Table of surface energy and mean nearest-neighbour distance for films with (010) faces

For 9 films with (010) faces, the surface energy and mean nearest-neighbour distance were calculated with SevenNet-0 using SevenNet 0.13.0, and the results are collected below.

```
crystal	crystal structure	film	surface energy (J/m²)	mean nearest-neighbour distance (Å)
AlGa2SbAs2(010)	Cm	4.2 Å	0.384	2.48
Al2GaInN4(010)	Cm	6.4 Å	1.524	1.89
TaW6(010)	Fmmm	9.0 Å	3.110	2.68
TaNbAsP(010)	Imm2	6.8 Å	1.848	2.55
Nb2CrCN2(010)	Imm2	6.5 Å	0.891	2.06
NiPtGe2(010)	Pmc2_1	18.2 Å	1.206	2.42
HfO2(010)	P2_1/c	7.7 Å	2.306	2.02
FeTe2(010)	Pnnm	9.4 Å	0.575	2.49
Ti4CN3(010)	C2/m	7.5 Å	2.750	2.04
```

- The mean nearest-neighbour distance and the surface energy vary largely independently of each other across the table.
- With a mean nearest-neighbour distance of 2.06 Å, Nb2CrCN2(010) is very close to Ti4CN3(010) at 2.04 Å. In surface energy, however, the two are well apart, at 0.891 J/m² and 2.750 J/m².
- The largest mean nearest-neighbour distance belongs to TaW6(010), and the smallest to Al2GaInN4(010).